Films with (11-20) faces and their calculated electron affinity and minimum direct gap

The following table reports calculated electron affinity and minimum direct gap for 13 films with (11-20) faces. The calculations were made with r2SCAN, and VASP 6.6.1 was used throughout. All structures used here were first relaxed with PBE.

```
crystal,crystal structure,film,electron affinity (eV),minimum direct gap (eV)
Sr2H3I(11-20),P-3m1,4.2 Å,1.24,3.551
AlN(11-20),wurtzite,6.3 Å,2.79,3.270
Al2CO(11-20),P-6m2,5.2 Å,2.87,2.822
Si3Sn(11-20),P3m1,"6.1 Å, H-capped",3.01,2.647
AlInP2(11-20),R3m,4.0 Å,3.61,2.489
AlAs(11-20),wurtzite,4.0 Å,3.63,2.451
Cd2HgSeS2(11-20),P3m1,4.3 Å,3.98,2.036
SnPbO2(11-20),R3m,7.6 Å,3.20,1.651
La2Se2S(11-20),P-6m2,4.6 Å,3.32,1.473
GeSn(11-20),R-3m,"6.6 Å, H-capped",3.89,1.015
Y3C2I(11-20),P-3m1,7.5 Å,2.15,0.793
In3SbAsN(11-20),P3m1,8.3 Å,4.53,0.427
LiBiO3(11-20),R-3c,10.9 Å,7.39,0.294
```

The electron affinity ranges from 1.24 eV for Sr2H3I(11-20) to 7.39 eV for LiBiO3(11-20). The electron affinity generally decreases as the minimum direct gap increases. Where the minimum direct gap is larger, the electron affinity is for the most part smaller. Compare AlInP2(11-20) and Y3C2I(11-20): the minimum direct gap is larger for AlInP2(11-20) (2.489 eV against 0.793 eV), whereas the electron affinity of AlInP2(11-20) is larger (3.61 eV against 2.15 eV). This does not follow the tendency. The 3 crystals that contain oxygen have a mean electron affinity of 4.49 eV, while the remaining crystals have a mean of 3.21 eV.